## Calculated values of mean nearest-neighbour distance and bulk modulus for crystals of space group Cm

We calculated the mean nearest-neighbour distance and bulk modulus of 10 crystals of space group Cm with PET-OMat-S, using UPET 0.3.1, and collect the results in the table below.

| crystal | mean nearest-neighbour distance (Å) | bulk modulus (GPa) |
|---|---|---|
| Al3Ga2As2N3 | 2.13 | 83 |
| NiPdPt6Si8 | 2.41 | 168 |
| KScAl2Au2 | 2.70 | 45 |
| Zn2SeS | 2.40 | 62 |
| Al5Ga3As5N3 | 2.17 | 76 |
| ZrHfSi3Ge | 2.60 | 117 |
| Sr2ZnPdSi6 | 2.63 | 73 |
| Al5InAs2N4 | 2.04 | 112 |
| NbW4Si7Ge3 | 2.64 | 192 |
| Fe3CoPt3 | 2.60 | 152 |

Within this set, the mean nearest-neighbour distance and the bulk modulus show no clear relation to each other.